All 12 films with (100) faces in the table were run with PBEsol in VASP 6.6.1, and the columns give electron affinity, mean nearest-neighbour distance and ionisation energy.

```
crystal,crystal structure,film,electron affinity (eV),mean nearest-neighbour distance (Å),ionisation energy (eV)
SiO2(100),–,"10 Å, O at the surface",4.03,1.75,8.60
GeSnO4(100),P-42_1m,6.9 Å,6.23,1.89,8.04
ZrHfO4(100),Cmmm,13.7 Å,3.80,2.01,7.44
HfTiO4(100),C2/m,15.0 Å,4.11,1.96,6.06
Zn2TeSe(100),Pmn2_1,8.3 Å,3.48,2.45,5.57
Al2Ga3As2P3(100),Imm2,5.9 Å,5.09,2.37,5.32
Cu2AgCl3(100),I-4m2,7.5 Å,4.34,2.28,5.23
Al3SbAs2(100),Imm2,6.2 Å,5.12,2.49,5.22
AlGa2P2N(100),Imm2,5.4 Å,4.86,2.11,4.99
Ga3In3As5N(100),–,"12 Å, N at the surface",4.32,2.31,4.93
LiSnSb(100),Cmc2_1,8.5 Å,3.95,2.85,4.34
KCdSb(100),P4/nmm,11.9 Å,3.18,3.08,3.34
```

SiO2(100) has the highest ionisation energy here (8.60 eV), and KCdSb(100) the lowest (3.34 eV). In general, a higher ionisation energy goes with a smaller mean nearest-neighbour distance in this table. An exception shows up with Zn2TeSe(100), whose ionisation energy of 5.57 eV is higher than that of AlGa2P2N(100) (4.99 eV). Its mean nearest-neighbour distance, 2.45 Å, is nonetheless larger than the 2.11 Å of AlGa2P2N(100). For the 4 entries that contain oxygen, the mean ionisation energy comes to 7.54 eV. The remaining crystals average 4.87 eV.